Bulk modulus, maximum zone-centre phonon frequency without LO shift and formation energy of crystals of four elements

This table holds calculated bulk modulus, maximum zone-centre phonon frequency without LO shift and formation energy for 7 crystals of four elements. The calculations used PBE and were run in VASP.

```
crystal,bulk modulus (GPa),"max. phonon at Γ, no LO shift (cm⁻¹)",formation energy (eV/atom)
Ba2TiTaO6 (P4/mmm),163.05,578.56,-3.0135
TaNbAg2O6 (R3),137.69,865.19,-1.9408
Na2LiCo3O6 (C2/m),141.12,578.64,-1.3710
YPbPSe (P4/mmm),65.61,177.18,-0.9907
Na2InAgP2 (P-4m2),41.74,269.85,-0.2500
In5SbAs2P2 (Imm2),48.98,297.25,-0.1951
Si2GeSnC2 (P3m1),105.52,748.33,0.3987
```

Si2GeSnC2 and Ba2TiTaO6 mark the two ends of the formation energy range. The value is 0.3987 eV/atom for Si2GeSnC2 and -3.0135 eV/atom for Ba2TiTaO6. Where the bulk modulus is higher, the formation energy is mostly lower. Compare Si2GeSnC2 with Na2InAgP2. The bulk modulus is 105.52 GPa for Si2GeSnC2 and 41.74 GPa for Na2InAgP2. The formation energy is 0.3987 eV/atom for Si2GeSnC2 and -0.2500 eV/atom for Na2InAgP2, so Si2GeSnC2 has the higher formation energy despite its higher bulk modulus.